## Poisson's ratio, volume per atom and elastic constant C44 of crystals of space group Pm-3n

This table lists the Poisson's ratio, volume per atom and elastic constant C44 of 15 crystals of space group Pm-3n. We calculate all values with PET-OMat-S in UPET 0.3.1.

```json
[
  {"crystal": "NbGe3", "Poisson's ratio": 0.3467, "volume per atom (Å³)": 17.2, "C44 (GPa)": 23.38},
  {"crystal": "Nb3Al", "Poisson's ratio": 0.4037, "volume per atom (Å³)": 17.7, "C44 (GPa)": 31.25},
  {"crystal": "Ti3Ge", "Poisson's ratio": 0.3216, "volume per atom (Å³)": 16.1, "C44 (GPa)": 40.51},
  {"crystal": "Ta3Ga", "Poisson's ratio": 0.3822, "volume per atom (Å³)": 17.6, "C44 (GPa)": 41.48},
  {"crystal": "Nb3Sb", "Poisson's ratio": 0.3461, "volume per atom (Å³)": 18.8, "C44 (GPa)": 46.97},
  {"crystal": "MoGe3", "Poisson's ratio": 0.2825, "volume per atom (Å³)": 16.1, "C44 (GPa)": 49.54},
  {"crystal": "PtMo3", "Poisson's ratio": 0.3610, "volume per atom (Å³)": 15.7, "C44 (GPa)": 57.53},
  {"crystal": "Ta3Ge", "Poisson's ratio": 0.3350, "volume per atom (Å³)": 17.4, "C44 (GPa)": 64.66},
  {"crystal": "CoMo3", "Poisson's ratio": 0.3225, "volume per atom (Å³)": 14.5, "C44 (GPa)": 76.75},
  {"crystal": "Nb3Ir", "Poisson's ratio": 0.2852, "volume per atom (Å³)": 17.3, "C44 (GPa)": 84.34},
  {"crystal": "Mn3Ge", "Poisson's ratio": 0.2687, "volume per atom (Å³)": 11.7, "C44 (GPa)": 87.68},
  {"crystal": "Mn3Ga", "Poisson's ratio": 0.2546, "volume per atom (Å³)": 11.6, "C44 (GPa)": 92.04},
  {"crystal": "AlMo3", "Poisson's ratio": 0.3015, "volume per atom (Å³)": 15.3, "C44 (GPa)": 95.42},
  {"crystal": "Mo3Ge", "Poisson's ratio": 0.2870, "volume per atom (Å³)": 15.2, "C44 (GPa)": 108.53},
  {"crystal": "Cr3Si", "Poisson's ratio": 0.2461, "volume per atom (Å³)": 11.5, "C44 (GPa)": 141.45}
]
```

As a rule, though not without exceptions, the Poisson's ratio is lower where the elastic constant C44 is higher. Compare PtMo3 with Ti3Ge: PtMo3 has a higher elastic constant C44 (57.53 GPa against 40.51 GPa), and still its Poisson's ratio is higher (0.3610 against 0.3216).